For each of 10 point defects in crystals that contain oxygen, the table gives the distance to the site's neighbours and change in volume per atom as calculated with SevenNet-l3i5 in SevenNet.

```
crystal    crystal structure                      defect  mean distance to neighbours (Å)  change in volume (%)
InGaZnO4                 R3m  Cd-doped, cell of 28 atoms                             2.19                   3.6
ZrTiPb2O6               Pmm2  Bi-doped, cell of 30 atoms                             2.34                  -0.6
ScInSi2O7                 C2  Zn-doped, cell of 44 atoms                             2.20                  -0.5
Ti3O                   P-31c  Cl-doped, cell of 48 atoms                             2.32                   1.2
YAlO3                   R-3c                    12.5% Ba                             2.52                   2.3
NbRuO4                  Cmmm   F-doped, cell of 24 atoms                             2.21                   1.0
LaY3O6                  P3m1  Lu-doped, cell of 40 atoms                             2.17                  -0.5
TaNO                    C2/m  Ge-doped, cell of 36 atoms                             1.99                  -1.2
MgZn5O6                   Cm                      20% Fe                             2.04                   1.0
Si2GeO6                   C2                      25% Al                             1.75                   5.5
```

Sorting by distance to the site's neighbours does not bring the change in volume per atom into any clear order. The change in volume per atom of Si2GeO6 with 25% Al is the largest in the table, at 5.5 %, and that of Ge-doped TaNO the smallest, at -1.2 %.